For this report, 9 crystals of space group P4/nmm that contain silicon were studied. Their density of states near the Fermi level and lattice parameter c, as calculated with PBE in the unnamed code, are shown in the table.

| crystal | DOS within 0.2 eV of the Fermi level (states/eV per atom) | c (Å) |
|---|---|---|
| ZrSiTe | 0.250 | 10.092 |
| LuTiSi | 0.892 | 7.400 |
| ZrCuSi2 | 0.411 | 9.078 |
| MoSiAs | 0.588 | 7.769 |
| NbSiAs | 0.209 | 7.957 |
| WSiAs | 0.516 | 7.724 |
| YTiSi | 0.939 | 7.590 |
| TaSiAs | 0.251 | 7.928 |
| DyTiSi | 2.774 | 7.584 |

The lattice parameter c and the density of states near the Fermi level tend to move in opposite directions, so a larger lattice parameter c usually comes with a lower density of states near the Fermi level. An exception is ZrSiTe: its lattice parameter c is larger than that of NbSiAs (10.092 Å against 7.957 Å), yet its density of states near the Fermi level is higher (0.250 states/eV per atom against 0.209 states/eV per atom). The largest lattice parameter c is found for ZrSiTe and the smallest for LuTiSi, with values of 10.092 Å and 7.400 Å. YTiSi and DyTiSi have nearly the same lattice parameter c (7.590 Å and 7.584 Å), but their density of states near the Fermi level is clearly different, 0.939 states/eV per atom for YTiSi and 2.774 states/eV per atom for DyTiSi.